Exercise on films with (311) faces: density of states near the Fermi level, surface energy and work function

Using VASP 6.6.1 at the r2SCAN level, we computed the density of states near the Fermi level, surface energy and work function of 12 films with (311) faces. The table collects these results.

| crystal | crystal structure | film | DOS within 0.2 eV of the Fermi level (states/eV per atom) | surface energy (J/m²) | work function (eV) |
|---|---|---|---|---|---|
| Pd(311) | fcc | 8.2 Å | 1.99 | 1.80 | 4.985 |
| Pt(311) | fcc | 3.5 Å | 1.78 | 1.97 | 5.449 |
| Ir(311) | fcc | 3.5 Å | 1.52 | 2.97 | 5.217 |
| Ta(311) | bcc | 6.4 Å | 1.17 | 2.93 | 3.922 |
| VIr3(311) | Cu3Au type | 6.9 Å | 0.99 | 3.41 | 4.782 |
| Ni3Si(311) | Cu3Au type | 7.3 Å | 0.89 | 2.51 | 4.691 |
| Fe3Pt(311) | Cu3Au type | 4.4 Å | 0.75 | 2.20 | 4.532 |
| GaFe3(311) | Cu3Au type | 6.5 Å | 0.66 | 2.27 | 4.366 |
| Al2Pd(311) | antifluorite | 8.9 Å | 0.45 | 1.70 | 4.364 |
| Al2Pt(311) | antifluorite | 14.2 Å | 0.41 | 1.85 | 4.422 |
| Ag(311) | fcc | 4.9 Å | 0.29 | 1.04 | 4.179 |
| ThB6(311) | Pm-3m | 4.9 Å | 0.24 | 2.26 | 4.246 |

No crystal in the table exceeds Pd(311) in density of states near the Fermi level (1.99 states/eV per atom), and none falls below ThB6(311) (0.24 states/eV per atom). Compare the density of states near the Fermi level with the work function: where one is higher, the other is usually larger too. A counterexample is found in Ta(311) and Al2Pt(311): 1.17 states/eV per atom against 0.41 states/eV per atom in density of states near the Fermi level, so Ta(311) has the higher density of states near the Fermi level, but 3.922 eV against 4.422 eV in work function, so its work function is smaller.